The table below lists the mean nearest-neighbour distance, band gap, electron affinity and ionisation energy of 6 films with (010) faces, calculated at the r2SCAN level with VASP 6.6.1.

```
crystal         crystal structure    film  mean nearest-neighbour distance (Å)  band gap (eV)  electron affinity (eV)  ionisation energy (eV)
CaCl2(010)                   Pnnm  16.2 Å                                2.716            5.9                     2.3                     8.1
AlGa2As2P(010)               Imm2   4.0 Å                                2.342            2.0                     3.6                     5.6
Al2AsN(010)                    Cm   8.9 Å                                1.999            0.9                     3.7                     4.6
InAlN2(010)                Pna2_1   6.6 Å                                1.894            1.6                     4.0                     5.7
Al2GaInN4(010)                 Cm   8.1 Å                                1.888            1.9                     3.7                     5.6
SiO2(010)                      Cc   4.4 Å                                1.626            6.3                     2.4                     8.7
```

A higher ionisation energy tends to go with a larger band gap, although not in every case. Compare InAlN2(010) with AlGa2As2P(010): ionisation energy 5.7 eV against 5.6 eV, band gap 1.6 eV against 2.0 eV. Here the higher ionisation energy comes with a smaller band gap, contrary to the tendency. The ionisation energy ranges from 4.6 eV for Al2AsN(010) to 8.7 eV for SiO2(010).